Computed density and lattice parameter a for crystals of space group Imm2 that contain carbon

Calculations with LDA in CP2K have now been completed for 16 crystals of space group Imm2 that contain carbon, and the table presents the resulting density and lattice parameter a.

| crystal | density (g/cm³) | a (Å) |
|---|---|---|
| GeSn2C2 | 6.27 | 2.93 |
| Si2Ge2PbC | 6.16 | 3.80 |
| Ge2C | 6.09 | 3.40 |
| Ge3C2 | 6.00 | 2.94 |
| Si4Ge4PbC | 5.26 | 3.71 |
| ZrSi2Ge2C | 4.53 | 3.79 |
| Si2SnC3 | 4.27 | 2.76 |
| Si5Ge2C3 | 4.10 | 3.12 |
| Si5Ge4C | 4.09 | 3.70 |
| Si7Ge3C4 | 4.08 | 3.18 |
| Si7Ge4C3 | 4.04 | 3.49 |
| Si4SnC | 3.79 | 3.55 |
| Si5GeC4 | 3.75 | 3.12 |
| Si4GeC | 3.31 | 3.55 |
| Si8GeC | 2.93 | 3.67 |
| Si5C | 2.67 | 3.51 |

No clear relation between density and lattice parameter a is apparent in this table. The values of lattice parameter a are bounded by those of Si2Ge2PbC and Si2SnC3, at 3.80 Å and 2.76 Å respectively.